**Films with (11-20) faces: minimum direct gap and ionisation energy**

Listed below are the minimum direct gap and ionisation energy of 6 films with (11-20) faces. The numbers come from calculations with BLYP as the method and SIESTA as the code. Lattice and atomic positions were taken from an earlier relaxation carried out with PBEsol.

```json
[
  {"crystal": "RhF3(11-20)", "crystal structure": "R-3c", "film": "4.9 Å", "minimum direct gap (eV)": 0.28, "ionisation energy (eV)": 6.7},
  {"crystal": "ScInO3(11-20)", "crystal structure": "R3c", "film": "10.8 Å", "minimum direct gap (eV)": 2.15, "ionisation energy (eV)": 6.2},
  {"crystal": "YAlO3(11-20)", "crystal structure": "–", "film": "8 Å, O at the surface", "minimum direct gap (eV)": 4.17, "ionisation energy (eV)": 6.2},
  {"crystal": "ZnTe(11-20)", "crystal structure": "wurtzite", "film": "6.4 Å", "minimum direct gap (eV)": 2.55, "ionisation energy (eV)": 5.1},
  {"crystal": "GaAlAs2(11-20)", "crystal structure": "R3m", "film": "4.0 Å", "minimum direct gap (eV)": 2.00, "ionisation energy (eV)": 5.1},
  {"crystal": "GaInAs2(11-20)", "crystal structure": "P3m1", "film": "10.3 Å", "minimum direct gap (eV)": 0.98, "ionisation energy (eV)": 4.7}
]
```

Of all crystals in the table, YAlO3(11-20) has the largest minimum direct gap, at 4.17 eV, and RhF3(11-20) the smallest, at 0.28 eV. Sorting by ionisation energy does not put the minimum direct gap values into any recognisable order.